## A table of outward shift of the neighbours and maximum shift of a host atom for point defects in crystals that contain silicon

For 10 point defects in crystals that contain silicon, the outward shift of the neighbours and maximum shift of a host atom were calculated with GFN1-xTB in tblite 0.8.0, and the results are collected below.

| crystal | crystal structure | defect | mean outward shift of neighbours (Å) | max. shift of a host atom (Å) |
|---|---|---|---|---|
| Si2Sn | P3m1 | Si vacancy (next to 1 Si and 3 Sn), cell of 23 atoms | −0.54 | 0.625 |
| Si2GeC | R3m | C-on-Ge antisite, +0.5% biaxial strain in the (0001) plane, cell of 28 atoms | −0.32 | 0.330 |
| Si5SnC6 | Cm | C-on-Si antisite (site 5 of 5), cell of 24 atoms | −0.26 | 0.279 |
| Si2Ge3Sn | Imm2 | Si-on-Sn antisite, cell of 30 atoms | −0.19 | 0.202 |
| SiGe3 | R-3m | Si vacancy, cell of 71 atoms | −0.17 | 0.186 |
| Si2GeSn3 | P3m1 | Ge-on-Sn antisite (next to 3 Si and 1 Sn), cell of 24 atoms | −0.13 | 0.142 |
| SiGe7 | R3m | Ge vacancy (site 1 of 3), +1.6% biaxial strain in the (111) plane, cell of 31 atoms | −0.09 | 0.173 |
| SiGe | P-6m2 | Si-on-Ge antisite (next to 3 Ge and 1 Si), cell of 32 atoms | −0.04 | 0.053 |
| SiGe2Sn | Cm | Ge-on-Si antisite (site 3 of 3), cell of 24 atoms | 0.03 | 0.041 |
| Si5GeSn2 | Pmm2 | Ge-on-Si antisite (next to 1 Ge, 2 Si and 1 Sn), cell of 32 atoms | 0.05 | 0.057 |

Among these crystals, the Ge-on-Si antisite in SiGe2Sn has the smallest maximum shift of a host atom, 0.041 Å, and the Si vacancy in Si2Sn the largest, 0.625 Å. Crystals with a larger maximum shift of a host atom tend to have a smaller outward shift of the neighbours. The Ge vacancy in SiGe7 and the Ge-on-Sn antisite in Si2GeSn3 provide a counterexample. The maximum shift of a host atom of the Ge vacancy in SiGe7 is larger (0.173 Å against 0.142 Å), but the outward shift of the neighbours of the Ge vacancy in SiGe7 is larger (−0.09 Å against −0.13 Å).